# Computed data for point defects in crystals that contain arsenic: outward shift of the neighbours, density of states near the Fermi level and defect formation energy

The table lists the calculated outward shift of the neighbours, density of states near the Fermi level and defect formation energy of 10 point defects in crystals that contain arsenic, obtained with PBE in VASP 6.6.1.

```
crystal     crystal structure                                                               defect  mean outward shift of neighbours (Å)  DOS within 0.4 eV of the Fermi level (states/eV per atom)  defect formation energy (eV)
Al2Ga2AsN3               P3m1                                         As vacancy, cell of 31 atoms                                 -0.29                                                      0.143                        -1.489
In2AsN                    R3m                                  In-on-As antisite, cell of 28 atoms                                 -0.28                                                      0.172                         0.521
Ga3Sb2As                 P3m1                                         As vacancy, cell of 23 atoms                                 -0.18                                                      0.169                         2.413
Ga4Sb3As                 P3m1                    As-on-Sb antisite (site 1 of 3), cell of 32 atoms                                 -0.12                                                      0.057                        -0.273
WMoAsP3                    Cm                                          W vacancy, cell of 35 atoms                                 -0.04                                                      0.345                         1.877
Fe2As                  P4/nmm                           Fe vacancy (9-fold site), cell of 23 atoms                                 -0.03                                                      0.927                        -0.286
InPt5As                P4/mmm                                  As-on-In antisite, cell of 28 atoms                                 -0.02                                                      0.357                         1.854
CoAuAs2                 P-3m1                                         As vacancy, cell of 35 atoms                                  0.12                                                      0.692                         1.047
GaAl3As4                 P2/m          Al-on-As antisite (next to 5 Al and 1 Ga), cell of 32 atoms                                  0.14                                                      0.324                         1.185
SrNi2As2               I4/mmm  As vacancy, +3% biaxial strain in the (001) plane, cell of 24 atoms                                  0.59                                                      0.575                         1.602
```

Crystals with a higher density of states near the Fermi level tend to have a larger outward shift of the neighbours. Compared with the Al-on-As antisite in GaAl3As4, the Fe vacancy in Fe2As has the higher density of states near the Fermi level (0.927 states/eV per atom against 0.324 states/eV per atom), yet its outward shift of the neighbours is smaller, at -0.03 Å against 0.14 Å. In the table, the highest density of states near the Fermi level belongs to the Fe vacancy in Fe2As (0.927 states/eV per atom) and the lowest density of states near the Fermi level to the As-on-Sb antisite in Ga4Sb3As (0.057 states/eV per atom).